For 7 crystals of space group Immm, the effective electron mass and band gap were calculated with PBE in CP2K, and the results are collected below. The mean atomic mass listed here follows from the formula and is not an outcome of the calculations.

| crystal | electron mass (mₑ) | mean atomic mass (u) | band gap (eV) |
|---|---|---|---|
| YGa4N5 | 0.38 | 43.78 | 0.370 |
| TaNbAl2O8 | 0.91 | 37.98 | 1.584 |
| Na4AgCl5 | 0.44 | 37.71 | 2.647 |
| YAl4N5 | 0.46 | 26.69 | 1.590 |
| Hf2SiGeO8 | 0.39 | 48.81 | 1.468 |
| MgZn3F8 | 0.47 | 31.04 | 3.987 |
| CaMg3H8 | 0.45 | 10.09 | 2.119 |

Crystals with a larger band gap tend to have a lower mean atomic mass. Not every pair fits, however. Compared with YAl4N5, Na4AgCl5 has the larger band gap, 2.647 eV against 1.590 eV, and still its mean atomic mass of 37.71 u is higher than the 26.69 u of YAl4N5. The band gap ranges from 0.370 eV for YGa4N5 up to 3.987 eV for MgZn3F8.

Band gaps calculated with PBE are usually smaller than measured ones.